**Crystals of three elements: formation energy, volume per atom, minimum direct gap and density**

For 14 crystals of three elements, the formation energy, volume per atom, minimum direct gap and density were computed at the PBEsol level in the unnamed plane-wave code and are listed here.

| crystal | structure | formation energy (eV/atom) | volume per atom (Å³) | minimum direct gap (eV) | density (g/cm³) |
|---|---|---|---|---|---|
| LuAl3O6 | R3 | −3.15 | 9.538 | 5.06 | 6.127 |
| Sr5Br8Cl2 | P4/n | −2.36 | 29.782 | 4.51 | 4.268 |
| ZrTiO4 | Pnc2 | −3.29 | 11.215 | 3.18 | 5.012 |
| La3Sb5O12 | I-43m | −2.23 | 17.124 | 3.13 | 5.903 |
| Al3In2N5 | Immm | −0.54 | 10.164 | 2.11 | 6.219 |
| GeSnO4 | P-6m2 | −1.37 | 24.640 | 2.01 | 2.868 |
| MgCd3S4 | I-42m | −0.84 | 24.127 | 1.55 | 4.214 |
| Ge3Sn9O16 | C222 | −1.50 | 15.111 | 1.39 | 6.053 |
| Zn2TeSe | I-42d | −0.52 | 25.000 | 1.16 | 5.602 |
| MgZn5O6 | P3m1 | −1.67 | 11.797 | 0.95 | 5.246 |
| Al3SbAs2 | P3m1 | −0.30 | 24.866 | 0.68 | 3.924 |
| Al3In2Sb5 | R3m | −0.09 | 31.247 | 0.55 | 4.886 |
| Cs2PbS3 | Cmcm | −0.75 | 34.519 | 0.54 | 4.564 |
| Pb3Te2S | I4/mmm | −0.39 | 30.952 | 0.18 | 8.127 |

Of the crystals in the table, LuAl3O6 had the largest minimum direct gap (5.06 eV) and Pb3Te2S the smallest minimum direct gap (0.18 eV). On the whole, the minimum direct gap tended to be smaller where the formation energy was higher.

Al3In2N5 and MgZn5O6 went against the tendency. The formation energy was higher for Al3In2N5 (−0.54 eV/atom) than for MgZn5O6 (−1.67 eV/atom), while the minimum direct gap of Al3In2N5 (2.11 eV) was larger than that of MgZn5O6 (0.95 eV). The mean minimum direct gap was 0.76 eV among the 3 crystals that contain sulfur and 2.25 eV among the rest.